The volume per atom and band gap listed here for 9 crystals of space group Fm-3m are calculated values. We obtained them with PBE in GPAW 26.7.0. The mean atomic mass in the table is not a result of the calculations. It follows directly from the formula.

```
crystal     volume per atom (Å³)  mean atomic mass (u)  band gap (eV)
Cs2LiLaBr6                  37.4                  89.1          3.832
K2CuBiBr6                   33.8                  83.0          0.603
Cs2CuAsBr6                  31.8                  88.4          0.230
HfNbCl6                     29.9                  60.5          0.000
Li6MnCl8                    18.5                  25.3          2.272
Ba2MgWO6                    13.7                  57.9          2.857
Sr2RuSnO6                   13.2                  49.1          0.000
La2CrFeO6                   12.1                  48.2          0.000
Sr2CoH6                     11.4                  26.7          0.000
```

The largest volume per atom here is that of Cs2LiLaBr6, 37.4 Å³, and the smallest is that of Sr2CoH6, 11.4 Å³. As a rule, the mean atomic mass is higher where the volume per atom is larger. This is a tendency, not a strict law. Li6MnCl8 and Sr2RuSnO6 are an example where the tendency fails: the volume per atom of Li6MnCl8 is larger (18.5 Å³ against 13.2 Å³), and still its mean atomic mass, 25.3 u, is lower than the 49.1 u found for Sr2RuSnO6. The mean volume per atom is 34.3 Å³ among the 3 crystals that contain bromine and 16.5 Å³ among the others. Keep in mind that PBE usually gives band gaps below the measured ones.